## Density of states near the Fermi level and substitution energy of point defects in crystals that contain silicon

The table lists the density of states near the Fermi level and substitution energy of 9 point defects in crystals that contain silicon, all calculated with PBE in Quantum ESPRESSO.

\begin{tabular}{lrrrr}
\hline
crystal & crystal structure & defect & DOS within 0.4 eV of the Fermi level (states/eV per atom) & substitution energy (eV) \\
\hline
MoSiC2 & P6\_3mc & Sb-doped, cell of 32 atoms & 0.48 & 2.92 \\
NiPtSiGe & Pm & Ga-doped, cell of 32 atoms & 0.37 & 2.34 \\
CoNi3Si8 & P4/mmm & Cu-doped, cell of 48 atoms & 0.26 & 1.87 \\
NiSi2 & fluorite & Sb-doped, cell of 24 atoms & 0.32 & 1.73 \\
WMo3Si4Ge4 & P4mm & As-doped, cell of 24 atoms & 0.22 & 0.83 \\
CoNiSi4 & R-3m & Ge-doped, cell of 24 atoms & 0.22 & 0.72 \\
Pd4SiGe & P-6 & As-doped, cell of 36 atoms & 0.22 & 0.45 \\
HfTiSi4 & P2/c & Nb-doped, cell of 24 atoms & 0.29 & -0.13 \\
Si2GeC & P3m1 & B-doped, cell of 48 atoms & 0.16 & -1.02 \\
\hline
\end{tabular}

- The density of states near the Fermi level ranges from 0.16 states/eV per atom for B-doped Si2GeC to 0.48 states/eV per atom for Sb-doped MoSiC2.
- On the whole, the density of states near the Fermi level grows with the substitution energy: where the substitution energy is higher, the density of states near the Fermi level is mostly higher too.
- Compare As-doped WMo3Si4Ge4 with Nb-doped HfTiSi4: the substitution energy of As-doped WMo3Si4Ge4, 0.83 eV, exceeds that of Nb-doped HfTiSi4, -0.13 eV, yet the density of states near the Fermi level of As-doped WMo3Si4Ge4, 0.22 states/eV per atom, is lower than the 0.29 states/eV per atom of Nb-doped HfTiSi4.

Each defect is neutral, and its energy counts atoms as exchanged with the pure elements.